The values of surface energy and electron affinity shown here for 11 films with (001) faces come from PBE calculations carried out in VASP.

```
crystal       crystal structure    film  surface energy (J/m²)  electron affinity (eV)
CsCl(001)             rock salt   3.5 Å                   0.10                   1.265
BaI2(001)                  Pnma  21.7 Å                   0.10                   2.284
MgF2(001)                  Pa-3   7.5 Å                   0.75                   2.791
CsGaS2(001)                C2/c  13.8 Å                   0.34                   2.587
ZnWO4(001)                 P2/c   5.0 Å                   0.48                   3.973
SnO2(001)                rutile   8.1 Å                   1.84                   6.000
TiO2(001)                  Pbcn   9.9 Å                   0.95                   4.466
LaAsO3(001)              P2_1/m   6.1 Å                   0.38                   1.996
SiO2(001)              P4_2/mnm   8.1 Å                   2.47                   4.410
AgP2(001)                P2_1/c   7.2 Å                   0.91                   4.951
Mg2ZnO3(001)               Immm   9.1 Å                   2.01                   3.069
```

The electron affinity is largest for SnO2(001) and smallest for CsCl(001), at 6.000 eV and 1.265 eV respectively. The electron affinity and the surface energy go roughly together in this table, in that a larger electron affinity usually comes with a higher surface energy.

Comparing AgP2(001) and Mg2ZnO3(001) shows an exception. The electron affinity is larger for AgP2(001) (4.951 eV) than for Mg2ZnO3(001) (3.069 eV). The surface energy, however, is lower for AgP2(001) (0.91 J/m²) than for Mg2ZnO3(001) (2.01 J/m²). The electron affinity of TiO2(001) and of SiO2(001) is nearly identical, at 4.466 eV and 4.410 eV, yet the surface energy is 0.95 J/m² for TiO2(001) and 2.47 J/m² for SiO2(001).